Crystals that contain lutetium compared by minimum direct gaps

Here are 7 crystals that contain lutetium with their minimum direct gaps. The values come from PBE+D3(BJ) calculations run in CP2K 2026.2. The crystal structures were relaxed beforehand with a different method, PBEsol. The values for mean atomic mass follow from the formula alone and weren't calculated.

```json
[
  {"crystal": "Lu2O3", "structure": "P-3m1", "mean atomic mass (u)": 79.6, "minimum direct gap (eV)": 4.0},
  {"crystal": "Lu2MgS4", "structure": "spinel", "mean atomic mass (u)": 71.8, "minimum direct gap (eV)": 1.7},
  {"crystal": "LuGaO3", "structure": "C2/m", "mean atomic mass (u)": 58.5, "minimum direct gap (eV)": 2.9},
  {"crystal": "LuPO4", "structure": "P6_422", "mean atomic mass (u)": 45.0, "minimum direct gap (eV)": 5.5},
  {"crystal": "LuPO4", "structure": "P6_222", "mean atomic mass (u)": 45.0, "minimum direct gap (eV)": 5.5},
  {"crystal": "LuPO4", "structure": "I4_1/amd", "mean atomic mass (u)": 45.0, "minimum direct gap (eV)": 6.1},
  {"crystal": "LuPO4", "structure": "P2_1/c", "mean atomic mass (u)": 45.0, "minimum direct gap (eV)": 5.9}
]
```

Going up in mean atomic mass, the minimum direct gap mostly goes down: a higher mean atomic mass tends to come with a smaller minimum direct gap. It doesn't hold for Lu2O3 and Lu2MgS4. With 79.6 u against 71.8 u, Lu2O3 has the higher mean atomic mass of the two, yet its minimum direct gap (4.0 eV) is larger than that of Lu2MgS4 (1.7 eV). Taking the 4 crystals that contain phosphorus as one group, their mean minimum direct gap is 5.8 eV, while the other crystals average 2.9 eV.